**Computed electron affinity and band gap of films that contain chlorine**

The table lists 10 films that contain chlorine together with their electron affinity and band gap, calculated with r2SCAN in GPAW. The crystal structures had previously been relaxed with PBEsol.

| crystal | crystal structure | film | electron affinity (eV) | band gap (eV) |
|---|---|---|---|---|
| Si4Cl(111) | – | 13 Å, H-capped, Cl at the surface | 4.8 | 1.056 |
| Cu2BrCl(010) | Pmc2_1 | 19.9 Å | 4.0 | 1.174 |
| Cs2HfCl6(111) | Fm-3m | 11.9 Å | 2.4 | 4.755 |
| CsCl(110) | CsCl type | 17.2 Å | 0.4 | 5.288 |
| Cd2AsCl(11-20) | R3m | 4.4 Å | 3.5 | 2.213 |
| Cs2Ga2Br3Cl3(110) | Fmm2 | 15.0 Å | 4.5 | 1.210 |
| InCl(001) | – | 9 Å, In at the surface | 3.3 | 1.915 |
| LiCl(110) | – | 7 Å, Li at the surface | 1.2 | 5.937 |
| InAuCl2(001) | – | 9 Å, Au at the surface | 3.6 | 3.015 |
| AgCl(001) | rock salt | 10.9 Å | 4.0 | 1.612 |

The largest band gap in the table belongs to LiCl(110), with 5.937 eV, and the smallest to Si4Cl(111), with 1.056 eV. A larger electron affinity goes, as a rule, with a smaller band gap. Of InAuCl2(001) and InCl(001), it is InAuCl2(001) that has the larger electron affinity (3.6 eV, against 3.3 eV for InCl(001)). Its band gap, however, is larger: 3.015 eV against 1.915 eV.